For 9 crystals that contain oxygen I calculated the effective electron mass and band gap with WC, using GPAW, and collected the results in the table below. Before these calculations, the structures had been relaxed with a different method, PBEsol. The mean atomic mass column needs no calculation at all, since the formula fixes it.

| crystal | structure | electron mass (mₑ) | band gap (eV) | mean atomic mass (u) |
|---|---|---|---|---|
| Ge2OF2 | P4_2/nmc | 1.1 | 2.716 | 40 |
| WMoPb2O8 | I-4 | 1.1 | 2.637 | 69 |
| HfO2 | P3_121 | 0.8 | 4.720 | 70 |
| LaTa3Pb3O12 | R3m | 0.7 | 2.914 | 79 |
| BaSrZr2O6 | Imm2 | 0.6 | 3.492 | 50 |
| K2HBrO | P2_1/m | 0.4 | 3.677 | 35 |
| LuAl3O6 | R3 | 0.4 | 4.985 | 35 |
| ScInO3 | P6_3/mmc | 0.3 | 2.329 | 42 |
| AlInO3 | R32 | 0.3 | 2.480 | 38 |

If you compare the effective electron mass column with the band gap column, there is no clear pattern between them in this set. The band gap ranges from 2.329 eV for ScInO3 up to 4.985 eV for LuAl3O6.